This table covers 11 films with (010) faces that contain phosphorus. The columns give band gap, electron affinity and ionisation energy, calculated with HSE06@PBE in GPAW. These calculations start from structures relaxed with another method, r2SCAN.

| crystal | crystal structure | film | band gap (eV) | electron affinity (eV) | ionisation energy (eV) |
|---|---|---|---|---|---|
| Al2PN(010) | Cm | 10.4 Å | 3.3 | 2.83 | 6.15 |
| Ga2InAsP2(010) | Cm | 4.0 Å | 2.5 | 3.36 | 5.84 |
| AlGaInP3(010) | Cm | 3.9 Å | 2.8 | 3.39 | 6.17 |
| AlGa2InP4(010) | Cm | 9.8 Å | 2.3 | 3.57 | 5.86 |
| Al3AsPN(010) | Imm2 | 7.4 Å | 1.5 | 3.69 | 5.21 |
| Ga3InAs2P2(010) | Cm | 8.0 Å | 1.8 | 3.73 | 5.52 |
| AlGaAsP(010) | Cm | 17.7 Å | 1.7 | 4.01 | 5.70 |
| GaIn3P4(010) | Cm | 6.1 Å | 1.8 | 4.07 | 5.91 |
| GaIn2AsP2(010) | Imm2 | 6.1 Å | 1.1 | 4.19 | 5.28 |
| In3AsP2(010) | Imm2 | 18.9 Å | 1.2 | 4.19 | 5.38 |
| Al2In3As3P2(010) | Cm | 6.2 Å | 1.2 | 4.45 | 5.69 |

Crystals with a larger band gap mostly have a higher ionisation energy as well. Ga2InAsP2(010) and GaIn3P4(010) break the trend. The band gap is larger for Ga2InAsP2(010) (2.5 eV) than for GaIn3P4(010) (1.8 eV). The ionisation energy is lower for Ga2InAsP2(010) (5.84 eV) than for GaIn3P4(010) (5.91 eV). The crystals that contain arsenic number 7. Their ionisation energy is 5.52 eV on average, against 6.02 eV for the others.